This table holds 6 point defects in crystals that contain antimony. For each one it gives the substitution energy and change in volume per atom, as calculated with PBE in VASP.

| crystal | crystal structure | defect | substitution energy (eV) | change in volume (%) |
|---|---|---|---|---|
| PdSbS | P2_13 | Ge-doped, cell of 24 atoms | 0.08 | -1.63 |
| In3SbP2 | P3m1 | Se-doped, cell of 24 atoms | -0.70 | -0.44 |
| SrHfSb2Te2 | P4mm | Sn-doped, cell of 24 atoms | 0.33 | -0.15 |
| GaSb | zinc blende | Se-doped, cell of 32 atoms | -0.09 | -0.04 |
| PtSb2 | Pa-3 | In-doped, cell of 24 atoms | 0.65 | 0.37 |
| YPtSb | half-Heusler | Pb-doped, cell of 24 atoms | 1.05 | 0.79 |

Pb-doped YPtSb has the largest change in volume per atom in the table, 0.79 %. Ge-doped PdSbS has the smallest, -1.63 %. In most cases, a crystal with a larger change in volume per atom also has a higher substitution energy. This is a tendency, not a law. Among the departures from this tendency is Se-doped In3SbP2. Its change in volume per atom of -0.44 % exceeds the -1.63 % of Ge-doped PdSbS, whereas its substitution energy (-0.70 eV) is lower than the 0.08 eV found for Ge-doped PdSbS. We treat the defects as neutral. Atoms are exchanged with the pure elements in the energies given.